**Mean nearest-neighbour distance and surface energy in a set of films with (10-10) faces that contain nickel**

For 12 films with (10-10) faces that contain nickel, the table lists the mean nearest-neighbour distance and surface energy as computed with PET-OMat-S. I ran all calculations in UPET.

```json
[
  {"crystal": "FeCo8Ni3(10-10)", "crystal structure": "P-31m", "film": "3.7 Å", "mean nearest-neighbour distance (Å)": 2.35, "surface energy (J/m²)": 2.496},
  {"crystal": "Ni2Ge(10-10)", "crystal structure": "P6_3/mmc", "film": "3.5 Å", "mean nearest-neighbour distance (Å)": 2.37, "surface energy (J/m²)": 1.524},
  {"crystal": "Ni3Mo2P(10-10)", "crystal structure": "P6_3/mmc", "film": "8.1 Å", "mean nearest-neighbour distance (Å)": 2.39, "surface energy (J/m²)": 2.338},
  {"crystal": "AlNi(10-10)", "crystal structure": "R-3m", "film": "3.9 Å", "mean nearest-neighbour distance (Å)": 2.40, "surface energy (J/m²)": 1.513},
  {"crystal": "FeNi(10-10)", "crystal structure": "R-3m", "film": "4.3 Å", "mean nearest-neighbour distance (Å)": 2.40, "surface energy (J/m²)": 2.289},
  {"crystal": "Al3Ni2(10-10)", "crystal structure": "P-3m1", "film": "10.5 Å", "mean nearest-neighbour distance (Å)": 2.41, "surface energy (J/m²)": 2.176},
  {"crystal": "CoNi(10-10)", "crystal structure": "R-3m", "film": "5.6 Å", "mean nearest-neighbour distance (Å)": 2.41, "surface energy (J/m²)": 2.448},
  {"crystal": "TiAl3Ni2(10-10)", "crystal structure": "P-3m1", "film": "9.7 Å", "mean nearest-neighbour distance (Å)": 2.48, "surface energy (J/m²)": 1.340},
  {"crystal": "Al3NiCu2(10-10)", "crystal structure": "P-3m1", "film": "7.1 Å", "mean nearest-neighbour distance (Å)": 2.48, "surface energy (J/m²)": 1.293},
  {"crystal": "NiCu3Pt2(10-10)", "crystal structure": "P-3m1", "film": "7.0 Å", "mean nearest-neighbour distance (Å)": 2.51, "surface energy (J/m²)": 1.787},
  {"crystal": "NiTe(10-10)", "crystal structure": "NiAs type", "film": "13.8 Å", "mean nearest-neighbour distance (Å)": 2.61, "surface energy (J/m²)": 0.451},
  {"crystal": "LaZnNi(10-10)", "crystal structure": "P-62m", "film": "6.3 Å", "mean nearest-neighbour distance (Å)": 2.67, "surface energy (J/m²)": 1.017}
]
```

In general, the mean nearest-neighbour distance is smaller where the surface energy is higher, although the trend is not strict. Compare CoNi(10-10) and Ni2Ge(10-10). The surface energy of CoNi(10-10) is higher (2.448 J/m² against 1.524 J/m²), but its mean nearest-neighbour distance is larger (2.41 Å against 2.37 Å), contrary to the tendency. The surface energy ranges from 0.451 J/m² for NiTe(10-10) to 2.496 J/m² for FeCo8Ni3(10-10).